### Iron-doped crystals that contain sulfur: change in volume per atom, gap between filled and empty levels and maximum atomic spin moment

For 6 iron-doped crystals that contain sulfur, the change in volume per atom, gap between filled and empty levels and maximum atomic spin moment were calculated with r2SCAN using the unnamed plane-wave code. The results are collected in the following table.

| crystal | crystal structure | defect | change in volume (%) | gap between filled and empty levels (eV) | max. spin moment of an atom (μB) |
|---|---|---|---|---|---|
| Cu2SiS3 | Cc | Fe-doped, cell of 36 atoms | 0.58 | 0.000 | 3.45 |
| CoCu2SnS4 | I-42m | Fe-doped, cell of 32 atoms | 0.41 | 0.249 | 3.20 |
| Zn2SeS | P3m1 | Fe-doped, cell of 32 atoms | 0.06 | 0.000 | 3.35 |
| Mg2AlAgS4 | I-42m | Fe-doped, cell of 64 atoms | -0.44 | 0.934 | 3.43 |
| BaHfSO2 | P4mm | Fe-doped, cell of 40 atoms | -1.43 | 0.675 | 3.04 |
| CuInS2 | I-42d | Fe-doped, cell of 32 atoms | -1.82 | 0.280 | 3.62 |

The change in volume per atom ranges from -1.82 % for Fe-doped CuInS2 to 0.58 % for Fe-doped Cu2SiS3. There is a general tendency for the change in volume per atom to be smaller in crystals whose gap between filled and empty levels is larger. Comparing Fe-doped Mg2AlAgS4 with Fe-doped CuInS2 gives a counterexample. The gap between filled and empty levels is larger for Fe-doped Mg2AlAgS4 (0.934 eV against 0.280 eV), while the change in volume per atom is larger (-0.44 % against -1.82 %).